## Calculated mean nearest-neighbour distance and density for crystals of space group Amm2

Listed below are 11 crystals of space group Amm2 together with their mean nearest-neighbour distance and density, each obtained from an EAM calculation in LAMMPS 22 Jul 2025.

| crystal | mean nearest-neighbour distance (Å) | density (g/cm³) |
|---|---|---|
| FeCo | 2.45 | 8.4 |
| Fe3Ni5 | 2.49 | 8.5 |
| Fe4CoNiPt2 | 2.50 | 13.0 |
| FeCo9 | 2.50 | 8.7 |
| Fe3Co5 | 2.51 | 8.6 |
| Fe2Ni4PdPt | 2.51 | 11.3 |
| FeNiCu5Pt | 2.52 | 11.1 |
| Fe3NiPdPt | 2.56 | 11.8 |
| CuAu | 2.62 | 14.3 |
| TiTaMo4 | 2.74 | 10.5 |
| AgAu2Pt3 | 2.78 | 19.0 |

- The largest mean nearest-neighbour distance in the table belongs to AgAu2Pt3 (2.78 Å). The smallest mean nearest-neighbour distance belongs to FeCo (2.45 Å).
- The mean nearest-neighbour distance and the density broadly rise together: entries whose mean nearest-neighbour distance is larger mostly have a density that is higher too.
- An exception is TiTaMo4 compared with Fe4CoNiPt2: although the mean nearest-neighbour distance of TiTaMo4 is larger (2.74 Å against 2.50 Å), its density is lower (10.5 g/cm³ against 13.0 g/cm³).
- Although the mean nearest-neighbour distance of Fe4CoNiPt2 (2.50 Å) is close to that of Fe3Co5 (2.51 Å), their densities differ markedly: 13.0 g/cm³ against 8.6 g/cm³.